Computed maximum atomic spin moment and volume per atom for crystals that contain cobalt

Below are 13 crystals that contain cobalt, each with its maximum atomic spin moment and volume per atom as calculated with PBE in GPAW 26.7.0. PBE usually gives volumes slightly larger than measured, and so densities slightly too low.

```
crystal             max. spin moment of an atom (μB)  volume per atom (Å³)
FeCoCuPb (F-43m)                                 2.8                14.761
CoNiB (Fmmm)                                     0.7                 8.723
CoCu3 (Cu3Au type)                               1.4                11.809
VCo2Pb (Heusler)                                 1.0                14.357
Co3PdSiGe (Pmma)                                 1.1                12.416
ZnCo3N (Pm-3m)                                   1.0                10.557
TiCo6Ge6 (P6/mmm)                                0.1                13.020
Zr2Co21B6 (Fm-3m)                                1.6                10.207
VCo2MoSi2 (Fmm2)                                 0.2                14.062
AlCoCu2 (Cmmm)                                   1.4                12.324
Co3N (P6_322)                                    1.0                 9.724
CoCu2SnTe4 (C2)                                  1.8                28.229
Co2WMoO8 (P2)                                    2.5                10.945
```

The largest volume per atom belongs to CoCu2SnTe4 (28.229 Å³), the smallest to CoNiB (8.723 Å³). In this table, the maximum atomic spin moment and the volume per atom show no clear relation. Averaged over the 4 crystals that contain copper, the volume per atom is 16.781 Å³, compared with 11.557 Å³ for the rest.